# Mean nearest-neighbour distance, density and isotopically pure lattice thermal conductivity at 300 K across crystals of three elements

The table lists mean nearest-neighbour distance, density and isotopically pure lattice thermal conductivity at 300 K for 6 crystals of three elements, all computed with PET-OMat-S in UPET.

```
crystal  structure  mean nearest-neighbour distance (Å)  density (g/cm³)  lattice thermal conductivity at 300 K, single isotopes (W/(m K))
Zn3Te2S       P3m1                               2.5166            5.075                                                               5.2
Cd3Se2S       P3m1                               2.6327            5.098                                                               6.4
Ca2ZnN2     I4/mmm                               2.0664            3.523                                                               9.7
Ca2SnO4       Imma                               2.1561            4.122                                                              10.5
Mg2GeO4     spinel                               1.8863            4.231                                                              30.6
TiSiC2         R3m                               1.9474            3.478                                                              93.3
```

Where the density is higher, the isotopically pure lattice thermal conductivity at 300 K is mostly lower. One exception is Mg2GeO4. Its density is higher than that of Ca2ZnN2 (4.231 g/cm³ vs 3.523 g/cm³), but its isotopically pure lattice thermal conductivity at 300 K is higher (30.6 W/(m K) vs 9.7 W/(m K)). The highest density belongs to Cd3Se2S (5.098 g/cm³) and the lowest to TiSiC2 (3.478 g/cm³). Ca2ZnN2 and TiSiC2 have nearly the same density (3.523 g/cm³, 3.478 g/cm³) but clearly different isotopically pure lattice thermal conductivity at 300 K: 9.7 W/(m K) vs 93.3 W/(m K).